For this sheet I ran PET-OMat-S calculations in UPET on 9 crystals that contain indium. The table gives the resulting volume per atom and bulk modulus.

```
crystal      structure  volume per atom (Å³)  bulk modulus (GPa)
Cs2InAgBr6       Fm-3m                 35.24                  22
AlGaIn2Sb4         R3m                 33.28                  42
Ga2InAs3          P3m1                 25.78                  54
GaInAsP         Pmn2_1                 25.06                  60
InCu2Sn          P-6m2                 19.20                  72
ScNbInC          P-6m2                 17.10                 107
GaIn3N4             Pm                 14.93                 127
YSc2Ga2InN6         Cm                 11.89                 151
Sc3In2N5          R-3m                 12.12                 177
```

Crystals with a larger volume per atom mostly have a lower bulk modulus. The tendency does not hold for Sc3In2N5 and YSc2Ga2InN6: although the volume per atom of Sc3In2N5 (12.12 Å³) is larger than that of YSc2Ga2InN6 (11.89 Å³), the bulk modulus of Sc3In2N5 (177 GPa) is higher than that of YSc2Ga2InN6 (151 GPa). Of the crystals in the table, 3 contain nitrogen. Their mean volume per atom is 12.98 Å³, against 25.94 Å³ for the remaining ones. In this table Cs2InAgBr6 has the largest volume per atom, 35.24 Å³, and YSc2Ga2InN6 the smallest, 11.89 Å³.